For this exercise we take 13 crystals of three elements and tabulate their density, formation energy and mean nearest-neighbour distance. Every value was calculated with rev-vdW-DF2, using VASP.

| crystal | density (g/cm³) | formation energy (eV/atom) | mean nearest-neighbour distance (Å) |
|---|---|---|---|
| InAgAu2 (Pmm2) | 13.745 | −0.116 | 2.90 |
| CoBi2Te4 (R-3m) | 8.070 | −0.060 | 2.89 |
| ZrPt2Se6 (P-3m1) | 7.913 | −0.705 | 2.59 |
| Ag2ICl (Amm2) | 6.514 | −0.402 | 2.89 |
| Sb2TeSe (P3m1) | 6.233 | −0.163 | 2.96 |
| Al2CuAg (P2/m) | 6.170 | −0.054 | 2.68 |
| Sn8TeSe7 (Cm) | 6.047 | −0.443 | 2.79 |
| Ti2Te3Se (P2_1/m) | 5.987 | −0.814 | 2.70 |
| VWS4 (Pmmn) | 5.747 | −0.995 | 2.37 |
| CuSn2O3 (P4/nmm) | 5.741 | −1.145 | 2.15 |
| Ga5InAs6 (P3m1) | 5.196 | −0.276 | 2.49 |
| Zn2GeTe3 (P3m1) | 5.120 | −0.194 | 2.69 |
| AlPN2 (C2/m) | 2.875 | −0.632 | 1.72 |

Crystals with a higher density tend, on the whole, to have a larger mean nearest-neighbour distance as well. Compare ZrPt2Se6 with Sn8TeSe7: ZrPt2Se6 has the higher density, 7.913 g/cm³ as against 6.047 g/cm³, and yet its mean nearest-neighbour distance (2.59 Å) is smaller than that of Sn8TeSe7 (2.79 Å). At one end of the range of mean nearest-neighbour distances stands Sb2TeSe, with 2.96 Å. At the other end is AlPN2, with 1.72 Å.